**Mean nearest-neighbour distance and surface energy of films that contain indium**

This page collects calculated values of mean nearest-neighbour distance and surface energy for 11 films that contain indium. All calculations were carried out in MACE with MACE-MPA-0+D3(BJ).

```
crystal          crystal structure    film  mean nearest-neighbour distance (Å)  surface energy (J/m²)
AlIn2Cu3O6(100)               C2/m  21.4 Å                               1.8980                   1.92
InCu3O2(100)                    P2   9.1 Å                               1.9058                   0.75
Al2In2PN3(010)                  Cm   7.0 Å                               1.9679                   1.32
ScInO3(11-20)                  R3c   8.1 Å                               2.0631                   1.65
Sc4InN5(100)                  C2/m  13.8 Å                               2.1383                   3.43
YScInN3(11-20)                P3m1   6.6 Å                               2.1532                   2.14
ScInN2(11-20)                 R-3m   4.9 Å                               2.2187                   2.38
Ba3In2O6(101)               I4/mmm   4.1 Å                               2.2653                   0.87
GaInS3(11-20)                  R3c   6.4 Å                               2.3212                   0.51
InS(010)                      Pnnm  21.4 Å                               2.5512                   0.85
In3Ru(100)                P4_2/mnm  17.5 Å                               2.6740                   1.56
```

Among the crystals listed, In3Ru(100) has the largest mean nearest-neighbour distance, at 2.6740 Å, while AlIn2Cu3O6(100) has the smallest, at 1.8980 Å. Within this table, knowing the mean nearest-neighbour distance of a crystal gives little indication of its surface energy. For AlIn2Cu3O6(100) the mean nearest-neighbour distance is 1.8980 Å and the surface energy 1.92 J/m². For InCu3O2(100) the values are 1.9058 Å and 0.75 J/m², so only the surface energy differs appreciably.